**Table of electron affinity, band gap and ionisation energy for films that contain indium**

Values of electron affinity, band gap and ionisation energy are given for 6 films that contain indium. They were obtained from revPBE+D3(BJ) calculations run in SIESTA. All calculations use structures previously relaxed with PBE.

```
crystal              crystal structure    film  electron affinity (eV)  band gap (eV)  ionisation energy (eV)
InHO2(110)                      Pmn2_1  13.6 Å                    4.91            1.4                   6.288
InN(10-10)                    wurtzite   9.3 Å                    4.44            0.5                   4.925
Al2In3Sb3As2(11-20)                R3m   4.4 Å                    3.39            1.5                   4.899
InCuSeS(010)                        Cc  12.1 Å                    4.17            0.7                   4.847
In2SbP(11-20)                     P3m1   6.7 Å                    3.99            0.8                   4.795
Ga2In3Sb4As(11-20)                 R3m   9.0 Å                    3.56            0.9                   4.462
```

Crystals with a larger electron affinity tend to have a higher ionisation energy. The trend does not hold for In2SbP(11-20) relative to Al2In3Sb3As2(11-20): electron affinity 3.99 eV against 3.39 eV, ionisation energy 4.795 eV against 4.899 eV. The crystal with the larger electron affinity thus has the lower ionisation energy. Mean electron affinity: 3.65 eV for the 3 crystals that contain antimony, 4.51 eV for the rest.